We calculated the band gap and mean nearest-neighbour distance of 18 crystals that contain oxygen with rSCAN as implemented in GPAW, and the table that follows reports the values obtained. Unlike the other columns, the mean atomic mass was not calculated but derived from the formula of each crystal.

| crystal | band gap (eV) | mean atomic mass (u) | mean nearest-neighbour distance (Å) |
|---|---|---|---|
| Mg4SiSnO8 (F-43m) | 4.033 | 26.6 | 1.87 |
| ZrO2 (P4_2/nmc) | 4.629 | 41.1 | 2.06 |
| Cd4SiSnO8 (F-43m) | 1.227 | 51.7 | 1.94 |
| NiO (zinc blende) | 0.000 | 37.3 | 1.92 |
| Ba2ZrTiO6 (P4mm) | 2.818 | 51.0 | 2.14 |
| ZnO (CsCl type) | 0.000 | 40.7 | 2.29 |
| MgH4Cl2O2 (C2/m) | 6.110 | 14.6 | 1.37 |
| ZrO2 (fluorite) | 3.896 | 41.1 | 2.20 |
| ZrSeO (half-Heusler) | 1.244 | 62.1 | 2.58 |
| YScSi2O7 (C2) | 5.317 | 27.5 | 1.73 |
| Na2O (Pn-3m) | 1.008 | 20.7 | 2.17 |
| ZnCdO2 (P3m1) | 0.404 | 52.4 | 2.01 |
| KNbO3 (R3m) | 2.991 | 36.0 | 2.04 |
| Cu2O (Pn-3m) | 0.752 | 47.7 | 1.85 |
| Lu2SeO2 (P-3m1) | 2.513 | 92.2 | 2.37 |
| ZrHfO4 (I-4m2) | 4.645 | 55.6 | 2.06 |
| HfGeO4 (Cmmm) | 2.170 | 52.5 | 1.93 |
| LaYGa2O6 (R32) | 4.392 | 46.3 | 2.04 |

With mean nearest-neighbour distance values of 2.01 Å and 2.04 Å, ZnCdO2 and KNbO3 are nearly equal in this respect, while their band gap values, 0.404 eV and 2.991 eV, are clearly apart. Sorting the crystals by mean nearest-neighbour distance does not bring their band gap into any recognizable order.